Here are 9 point defects in crystals that contain mercury. For each I give the defect formation energy and gap between filled and empty levels as I calculated them at the PBE level with GPAW.

| crystal | crystal structure | defect | defect formation energy (eV) | gap between filled and empty levels (eV) |
|---|---|---|---|---|
| HgCdSe2 | P3m1 | Se vacancy (next to 1 Cd and 3 Hg), cell of 35 atoms | 1.537 | 0.575 |
| Li2HgI4 | P-42m | Hg vacancy, cell of 27 atoms | 2.397 | 0.571 |
| MgHgS2 | P-4m2 | Mg interstitial, cell of 33 atoms | 0.460 | 0.290 |
| Ba2ZnHgO4 | P4/mmm | O vacancy (5-fold site), +2% biaxial strain in the (001) plane, cell of 31 atoms | 1.695 | 0.235 |
| HgCdTe2 | R3m | Hg-on-Te antisite (next to 3 Cd and 1 Hg), cell of 28 atoms | 1.894 | 0.183 |
| Cd4Hg2Se5S | P3m1 | Se-on-Hg antisite (next to 1 S and 3 Se), cell of 36 atoms | 1.587 | 0.105 |
| Cu6Hg3As4S12 | R3 | As vacancy (site 2 of 2), cell of 24 atoms | 1.507 | 0.000 |
| HgZnTe2 | P3m1 | O interstitial, cell of 37 atoms | −0.632 | 0.000 |
| Cs2HgO2 | I4/mmm | Cs vacancy, −2% biaxial strain in the (001) plane, cell of 24 atoms | 2.853 | 0.000 |

There is no pattern I can make out linking gap between filled and empty levels to defect formation energy for these crystals.

The defect energies assume neutral defects and atoms exchanged with the pure elements.